**Calculated outward shift of the neighbours, density of states near the Fermi level and defect formation energy for point defects in crystals that contain aluminium**

The table below lists the outward shift of the neighbours, density of states near the Fermi level and defect formation energy of 14 point defects in crystals that contain aluminium, all calculated with PBE in VASP 6.6.1.

```
crystal	crystal structure	defect	mean outward shift of neighbours (Å)	DOS within 0.4 eV of the Fermi level (states/eV per atom)	defect formation energy (eV)
LaAl2Pb2	P-3m1	Al-on-Pb antisite, cell of 30 atoms	-0.32	0.5	0.1
Al7Cu	Cmmm	Cu-on-Al antisite (next to 12 Al), cell of 32 atoms	-0.04	0.4	-0.1
AlPt	P2_13	Al-on-Pt antisite, cell of 32 atoms	0.13	0.2	4.0
Hf2Al3Cu	R-3m	Cu-on-Al antisite, cell of 24 atoms	-0.05	0.8	0.6
LuAl8Cu4	I4/mmm	Lu-on-Cu antisite, cell of 26 atoms	0.12	0.4	2.3
Ti4AlMo2Sn	R-3m	Al-on-Sn antisite, cell of 32 atoms	-0.05	0.6	-0.3
MnAlFe2	Heusler	Mn-on-Al antisite, cell of 32 atoms	-0.05	1.0	1.5
HfTaAlC	P-3m1	Hf vacancy, cell of 31 atoms	0.08	0.5	5.5
AlGaAsN	P3m1	Al-on-Ga antisite, cell of 36 atoms	-0.03	0.1	-0.7
TiTa2NbAl12	Pmmm	Al vacancy (site 1 of 6), cell of 31 atoms	-0.03	0.4	2.2
AlCu	P-1	Al vacancy (next to 6 Al and 6 Cu), cell of 29 atoms	-0.06	0.2	1.0
Ti3Al2MoN2	P3m1	Mo vacancy, cell of 31 atoms	-0.03	0.5	1.2
Zr4Al3	P6/mmm	Zr-on-Al antisite, cell of 28 atoms	0.04	0.8	2.9
Al2NiCu	P4/mmm	Cu-on-Ni antisite, cell of 32 atoms	0.04	0.2	1.1
```

At the upper end of the defect formation energy range is the Hf vacancy in HfTaAlC, with 5.5 eV. At the lower end is the Al-on-Ga antisite in AlGaAsN, with -0.7 eV. As a rule of thumb for this set, the higher the defect formation energy, the larger the outward shift of the neighbours, with some exceptions. An example that goes the other way: the defect formation energy of the Al vacancy in AlCu (1.0 eV) is higher than that of the Al-on-Ga antisite in AlGaAsN (-0.7 eV), and still the Al vacancy in AlCu has a smaller outward shift of the neighbours, -0.06 Å compared with -0.03 Å.

We treat the defects as neutral and take the pure elements as the source and sink for added or removed atoms.